In the table that follows, 10 point defects in crystals that contain boron are listed together with their distance to the site's neighbours, substitution energy and change in volume per atom, as calculated with PET-OMAD-S in UPET 0.3.1.

```
crystal,crystal structure,defect,mean distance to neighbours (Å),substitution energy (eV),change in volume (%)
B,R-3m,"Ge-doped, cell of 48 atoms",2.00,3.0,3.268
ZrB2,P6/mmm,"Ga-doped, cell of 24 atoms",2.00,2.6,4.328
Ru2B3,P6_3/mmc,"Ga-doped, cell of 40 atoms",2.34,1.9,2.683
YRu3B2,Cmmm,"Sr-doped, −1.6% biaxial strain in the (10-10) plane, cell of 36 atoms",3.12,1.7,0.549
LaRu3B2,P6/mmm,"Cl-doped, cell of 36 atoms",2.28,1.7,1.668
BaLaCuBO5,P4bm,"Ag-doped, cell of 36 atoms",2.10,1.1,2.072
YB4,P4/mbm,"Sc-doped, cell of 40 atoms",2.78,0.8,-0.833
LiBC,P6_3/mmc,"Mg-doped, cell of 54 atoms",2.35,0.4,0.699
V5SiB2,I4/mcm,"Nb-doped, cell of 32 atoms",2.31,0.3,1.468
CdSnB4,Pmmm,"Al-doped, cell of 24 atoms",2.59,-0.8,-2.564
```

Of all entries, the substitution energy of Ge-doped B is the highest, with 3.0 eV. The substitution energy of Al-doped CdSnB4 is the lowest, with −0.8 eV. As a rule, though not without exceptions, the crystals with the higher substitution energies are also those with the larger changes in volume per atom. An exception is provided by Sr-doped YRu3B2 and Nb-doped V5SiB2. The substitution energy is higher for Sr-doped YRu3B2, at 1.7 eV compared with 0.3 eV, yet the change in volume per atom of Sr-doped YRu3B2 is smaller, at 0.549 % compared with 1.468 %.

The defect energies refer to neutral defects, with atoms exchanged with the pure elements.